# Tellurium-doped crystals that contain selenium, calculated gap between filled and empty levels and change in volume per atom

Listed are 12 tellurium-doped crystals that contain selenium with their gap between filled and empty levels and change in volume per atom, as calculated with r2SCAN in VASP.

```
crystal,crystal structure,defect,gap between filled and empty levels (eV),change in volume (%)
MgSe,wurtzite,"Te-doped, cell of 36 atoms",3.234,1.44
CaSe,rock salt,"Te-doped, cell of 32 atoms",2.462,1.55
ZnCdSeS,P3m1,"Te-doped, cell of 36 atoms",1.190,2.10
ThSeO,P4/nmm,"Te-doped, cell of 24 atoms",1.132,2.00
ZnCdSe2,P3m1,"Te-doped, cell of 32 atoms",0.966,1.39
Rb5CuSe3,P-62m,"Te-doped, cell of 27 atoms",0.653,2.04
MgHgSe2,R3m,"Te-doped, cell of 28 atoms",0.613,1.65
BiSeI,Pnma,"Te-doped, cell of 24 atoms",0.592,-0.47
SnPb2Se3,P-3m1,"Te-doped, cell of 24 atoms",0.235,1.49
CdHgSeS,R3m,"Te-doped, cell of 28 atoms",0.111,1.47
CdHg2Se2S,Cmc2_1,"Te-doped, cell of 36 atoms",0.032,1.85
Cu2ZnSnSe4,I-42m,"Te-doped, cell of 32 atoms",0.000,2.73
```

The gap between filled and empty levels is largest for Te-doped MgSe, at 3.234 eV, and smallest for Te-doped Cu2ZnSnSe4, at 0.000 eV. The change in volume per atom and the gap between filled and empty levels show no clear relation in this table. The mean gap between filled and empty levels is 0.252 eV for the 3 crystals that contain mercury and 1.163 eV for the remainder.